Maximum shift of a host atom, outward shift of the neighbours and defect formation energy for point defects in crystals that contain nitrogen

Calculated maximum shift of a host atom, outward shift of the neighbours and defect formation energy for 15 point defects in crystals that contain nitrogen are given in the table. The calculations used PET-MAD-S 1.6 as implemented in UPET.

```
crystal    crystal structure                                                                                               defect  max. shift of a host atom (Å)  mean outward shift of neighbours (Å)  defect formation energy (eV)
YSc2AlN4                P2/m                                                                         Al vacancy, cell of 31 atoms                           0.25                                 0.229                         6.286
Hf8N5                  P-4m2                                                            N vacancy (site 1 of 4), cell of 25 atoms                           0.04                                 0.021                         3.991
YSc6InN8                Cmmm                                                  N vacancy (next to 1 In and 5 Sc), cell of 31 atoms                           0.33                                 0.032                         3.570
TaN                  WC type                                                                          N vacancy, cell of 35 atoms                           0.03                                 0.003                         3.385
Hf2TiCN2                P3m1                                                           Hf vacancy (next to 6 N), cell of 23 atoms                           0.12                                 0.099                         3.157
Zr3CN2                 P-3m1                                                           Zr vacancy (site 3 of 3), cell of 35 atoms                           0.15                                 0.133                         3.101
SiGeSnN4                  Pm                                                    Ge-on-Si antisite (site 1 of 2), cell of 28 atoms                           0.09                                 0.078                         2.451
Nb7MoN8                 Pmm2                                                           Nb vacancy (site 2 of 5), cell of 31 atoms                           0.08                                 0.075                         1.886
TaNbN2                 P-6m2                                                                          N vacancy, cell of 47 atoms                           0.06                                -0.043                         1.599
Ga2AsN                 P-4m2                                                                         Ga vacancy, cell of 31 atoms                           0.49                                 0.330                         1.567
Ta2Mo2CN3               P3m1                                                           Mo vacancy (site 1 of 2), cell of 31 atoms                           0.22                                 0.117                         0.954
ZrHf2C2N                P3m1  Zr-on-Hf antisite (next to 3 C and 3 N), +2.4% biaxial strain in the (0001) plane, cell of 24 atoms                           0.02                                 0.018                         0.007
ZrN                rock salt                                                                          N vacancy, cell of 31 atoms                           0.02                                 0.022                        -0.974
Ti3CN2                  Immm                                                                    N-on-C antisite, cell of 30 atoms                           0.03                                 0.027                        -1.745
ZrMoN2                 P-6m2                                                                  Zr-on-Mo antisite, cell of 36 atoms                           0.08                                 0.074                        -2.781
```

On the whole, the outward shift of the neighbours follows the maximum shift of a host atom: where the maximum shift of a host atom is larger, the outward shift of the neighbours is usually larger too. This does not hold for the N vacancy in YSc6InN8 and the Hf vacancy in Hf2TiCN2. Although the maximum shift of a host atom of the N vacancy in YSc6InN8 is larger (0.33 Å compared with 0.12 Å), its outward shift of the neighbours is smaller (0.032 Å compared with 0.099 Å).

All defects considered are neutral. Their energies are given for atoms exchanged with the pure elements.